Calculated volume per atom, band gap and density of crystals that contain bromine

For 10 crystals that contain bromine, the volume per atom, band gap and density below were calculated with PBE in the unnamed plane-wave code.

<table>
<tr><th>crystal</th><th>structure</th><th>volume per atom (Å³)</th><th>band gap (eV)</th><th>density (g/cm³)</th></tr>
<tr><td>Hf4Br</td><td>P4/mmm</td><td>25.3</td><td>0.0</td><td>10.43</td></tr>
<tr><td>Nb2Br</td><td>R-3m</td><td>20.3</td><td>0.0</td><td>7.26</td></tr>
<tr><td>Pt2Br3</td><td>P6/mmm</td><td>30.4</td><td>0.0</td><td>6.88</td></tr>
<tr><td>Bi2Br3</td><td>R-3c</td><td>34.1</td><td>0.0</td><td>6.41</td></tr>
<tr><td>ZnTlBr3</td><td>cubic perovskite</td><td>29.3</td><td>0.2</td><td>5.78</td></tr>
<tr><td>ZnBr3</td><td>Cu3Au type</td><td>25.8</td><td>0.0</td><td>4.92</td></tr>
<tr><td>RbBr</td><td>P-3m1</td><td>43.3</td><td>4.0</td><td>3.17</td></tr>
<tr><td>Na2BrF</td><td>P4/mmm</td><td>21.5</td><td>4.5</td><td>2.79</td></tr>
<tr><td>BaNaBr3</td><td>cubic perovskite</td><td>49.1</td><td>2.9</td><td>2.71</td></tr>
<tr><td>K3SBr</td><td>Pm-3m</td><td>43.0</td><td>1.7</td><td>1.77</td></tr>
</table>

Crystals with a higher density mostly have a smaller band gap. The tendency does not hold for RbBr against K3SBr. With a density of 3.17 g/cm³ against 1.77 g/cm³, RbBr still has a band gap of 4.0 eV, which is larger than the 1.7 eV of K3SBr.

Band gaps calculated with PBE are usually smaller than measured ones.